## Change in volume per atom and distance to the site's neighbours of point defects in crystals that contain silicon, calculated values

Calculated values of the change in volume per atom and distance to the site's neighbours are reported here for 9 point defects in crystals that contain silicon. All calculations used PBE as implemented in GPAW 26.7.0.

```
crystal	crystal structure	defect	change in volume (%)	mean distance to neighbours (Å)
HfTi3Si4	Pm	12.5% Ge	1.00	2.656
Ti3TaSi4	Pmmm	12.5% As	1.98	2.830
ZrTiSi2Ge2	C2	25% Al	1.75	2.846
SiGe5N8	R-3m	O-doped, cell of 28 atoms	1.42	2.048
NbSiC2	P3m1	P-doped, cell of 36 atoms	2.88	2.249
SiC7	P-43m	B-doped, cell of 32 atoms	0.78	1.710
SiSn	Pmma	25% Ga	1.73	2.563
WSi2	I4/mmm	20% Ti	0.56	2.628
Si5GeSn2	Pm	In-doped, cell of 32 atoms	1.32	2.628
```

The change in volume per atom ranges from 0.56 % for WSi2 with 20% Ti to 2.88 % for P-doped NbSiC2. Comparing change in volume per atom with distance to the site's neighbours across the table reveals no clear trend.